Band gap, mean nearest-neighbour distance and effective electron mass: results for crystals that contain gallium

The table below lists band gap, mean nearest-neighbour distance and effective electron mass for 9 crystals that contain gallium, calculated with SCAN in VASP 6.6.1.

| crystal | band gap (eV) | mean nearest-neighbour distance (Å) | electron mass (mₑ) |
|---|---|---|---|
| GaAl3N4 (Cm) | 4.09 | 1.892 | 0.3 |
| ScAl2Ga2N5 (R3m) | 2.97 | 1.930 | 0.2 |
| ZnGa4CdO8 (F-43m) | 2.58 | 2.000 | 0.2 |
| Al2GaInN4 (Pm) | 2.07 | 1.922 | 0.2 |
| AlGaInP3 (P3m1) | 1.45 | 2.384 | 0.1 |
| AgGaS2 (I-42d) | 1.45 | 2.350 | 0.2 |
| Ga3InN4 (Pm) | 1.27 | 1.964 | 0.1 |
| Ga2BSbAs2 (P3m1) | 0.89 | 2.295 | 0.2 |
| GaAgHg2S4 (Pmn2_1) | 0.51 | 2.383 | 0.1 |

Values of band gap range from 0.51 eV for GaAgHg2S4 to 4.09 eV for GaAl3N4. In most pairs of crystals, the one with the larger effective electron mass also has the larger band gap. Compare Ga2BSbAs2 and AlGaInP3: Ga2BSbAs2 has the larger effective electron mass (0.2 mₑ, 0.1 mₑ), yet its band gap of 0.89 eV is smaller than that of AlGaInP3, 1.45 eV.